# Calculated elastic constant C11 and estimated Vickers hardness of crystals of space group I-4m2 that contain arsenic

Each of the 10 crystals of space group I-4m2 that contain arsenic below was calculated with PET-OMat-S in UPET, and the table gives the resulting elastic constant C11 and estimated Vickers hardness. Not all of these crystals are necessarily possible to make. The calculations do not settle that, and some exist only on paper.

```
crystal     C11 (GPa)  estimated Vickers hardness (GPa)
GaIn2Sb2As         76                                 3
In2BSb2As          82                                 4
Al3Sb2As          101                                 5
Al5Sb3As2         103                                 5
Ga3In2As4P        105                                 5
Ga3SbAs2          103                                 5
Al3SbAs2          113                                 5
Al2InAs2N         140                                 5
Al2InAsP2         129                                 6
Al3As2N           180                                 8
```

On the whole, the estimated Vickers hardness rises with the elastic constant C11: where the elastic constant C11 is higher, the estimated Vickers hardness tends to be higher too. Al2InAs2N and Al2InAsP2 go the other way. Although the elastic constant C11 of Al2InAs2N is higher (140 GPa versus 129 GPa), its estimated Vickers hardness of 5 GPa is lower than the 6 GPa found for Al2InAsP2. The mean elastic constant C11 is 96 GPa for the 6 crystals that contain antimony and 138 GPa for those that do not.